This table contains mean nearest-neighbour distance and surface energy of 10 films with (100) faces. The values come from PET-OMat-S+D3(BJ) calculations run in UPET.

| crystal | crystal structure | film | mean nearest-neighbour distance (Å) | surface energy (J/m²) |
|---|---|---|---|---|
| Al3Ga2As3P2(100) | Imm2 | 4.0 Å | 2.3628 | 0.806 |
| GaPO4(100) | I-4 | 10.0 Å | 1.5943 | 0.966 |
| LaAlO3(100) | I4/mcm | 10.8 Å | 1.9765 | 1.646 |
| Si2CN4(100) | Aea2 | 11.0 Å | 1.4844 | 1.411 |
| Mg2SiSnN4(100) | I-4 | 7.1 Å | 1.8585 | 3.056 |
| AlGa2As2N(100) | I-4m2 | 3.8 Å | 2.1562 | 0.682 |
| SiGeO4(100) | P-42_1m | 4.4 Å | 1.6796 | 0.644 |
| ZrO2(100) | P4_2/nmc | 8.9 Å | 2.0637 | 1.770 |
| Y2Sc2InN5(100) | C2/m | 18.8 Å | 2.2278 | 2.987 |
| Al4GaAs5(100) | Imm2 | 8.0 Å | 2.4425 | 0.927 |

The mean nearest-neighbour distance ranges from 1.4844 Å for Si2CN4(100) to 2.4425 Å for Al4GaAs5(100). Within this set, surface energy does not follow mean nearest-neighbour distance in any clear way.